Table of density of states near the Fermi level and substitution energy: point defects in crystals that contain titanium

I used the unnamed code with LDA to calculate the density of states near the Fermi level and substitution energy of the 12 point defects in crystals that contain titanium in this table.

| crystal | crystal structure | defect | DOS within 0.4 eV of the Fermi level (states/eV per atom) | substitution energy (eV) |
|---|---|---|---|---|
| Ti6C5N | C2/m | O-doped, cell of 36 atoms | 0.24 | -4.58 |
| Ti2Ag | I4/mmm | In-doped, cell of 27 atoms | 0.83 | -0.29 |
| TiTa3C3 | R3m | Zr-doped, cell of 28 atoms | 0.40 | -0.28 |
| Ti2Se3S | P3m1 | I-doped, cell of 24 atoms | 0.34 | -0.06 |
| TiAlCu2 | Heusler | Hf-doped, cell of 32 atoms | 0.44 | 0.01 |
| Ti | P6/mmm | Ta-doped, cell of 36 atoms | 1.11 | 0.31 |
| Ti5WC6 | C2/m | B-doped, cell of 36 atoms | 0.27 | 0.44 |
| TiTaNbC3 | P3m1 | V-doped, cell of 24 atoms | 0.35 | 0.66 |
| Ti4VCrC4 | C2/m | B-doped, cell of 30 atoms | 0.55 | 0.70 |
| TiCoNiSi6 | I4mm | Ag-doped, cell of 36 atoms | 0.30 | 2.98 |
| Sr2TiRuO6 | P4/mmm | Na-doped, cell of 40 atoms | 0.35 | 3.47 |
| Ti5Al2C3 | R-3m | Mg-doped, cell of 40 atoms | 0.34 | 3.81 |

The density of states near the Fermi level ranges from 0.24 states/eV per atom for O-doped Ti6C5N to 1.11 states/eV per atom for Ta-doped Ti. I see no clear relation between density of states near the Fermi level and substitution energy in this table. Neutral defects only. The pure elements are the reservoir for the atoms exchanged.